Distance to the site's neighbours, substitution energy and change in volume per atom across point defects in crystals that contain selenium

For 20 point defects in crystals that contain selenium we have calculated the distance to the site's neighbours, substitution energy and change in volume per atom with PBEsol, and the runs were done in VASP. The results are tabulated below.

```
crystal     crystal structure                      defect  mean distance to neighbours (Å)  substitution energy (eV)  change in volume (%)
Ca4Te3Se                Pm-3m  Cl-doped, cell of 32 atoms                           3.2515                      0.19                  −0.3
Sn2TeSe                  R-3m  Bi-doped, cell of 28 atoms                           3.0706                      0.69                   0.2
PbSe                rock salt   S-doped, cell of 32 atoms                           2.9973                      0.03                  −0.6
Zn2TeSe                    P2   I-doped, cell of 24 atoms                           2.9485                      0.41                   0.4
CaSe                rock salt  As-doped, cell of 32 atoms                           2.9413                      3.04                   0.2
Cd3Hg3Se5S               P3m1  Br-doped, cell of 36 atoms                           2.8903                      0.09                   1.5
Ag2Se              P2_12_12_1  Te-doped, cell of 24 atoms                           2.7991                      0.14                   2.1
MgSe              zinc blende  In-doped, cell of 54 atoms                           2.7293                      2.40                   1.0
LiGdSe2                  R-3m  Zr-doped, cell of 28 atoms                           2.7238                      1.62                  −2.2
Mg3TeSeS                 Imm2  Cl-doped, cell of 30 atoms                           2.6785                      1.23                   1.8
ZnHgSe2                  P3m1  Sb-doped, cell of 32 atoms                           2.6529                      1.38                   0.6
OsSe2                    Pa-3  Bi-doped, cell of 24 atoms                           2.6235                      2.24                   2.6
Cd4Te3Se                P-43m   P-doped, cell of 32 atoms                           2.4936                      1.70                  −1.1
Cd2TeSe                  P3m1   P-doped, cell of 36 atoms                           2.4857                      1.33                  −2.0
Hg4Se3S                  P3m1   P-doped, cell of 32 atoms                           2.4566                      1.08                  −0.5
Cu3SbSe4                I-42m  Zn-doped, cell of 32 atoms                           2.4554                     −0.61                   1.1
PdSe2                    Pa-3  Co-doped, cell of 24 atoms                           2.3881                     −0.19                  −2.7
ZnSe              zinc blende  Cu-doped, cell of 32 atoms                           2.3800                      1.48                  −0.7
Cd3HgSeS3                 R3m  Al-doped, cell of 32 atoms                           2.3451                     −1.19                  −0.6
Cu4SeO                  P-43m  Br-doped, cell of 24 atoms                           2.2671                      1.83                   1.1
```

No obvious pattern links the substitution energy of these crystals to their change in volume per atom. The highest substitution energy in the table belongs to As-doped CaSe (3.04 eV), and the lowest to Al-doped Cd3HgSeS3 (−1.19 eV). The energies listed are for neutral defects, referenced to the pure elements for the atoms added or removed.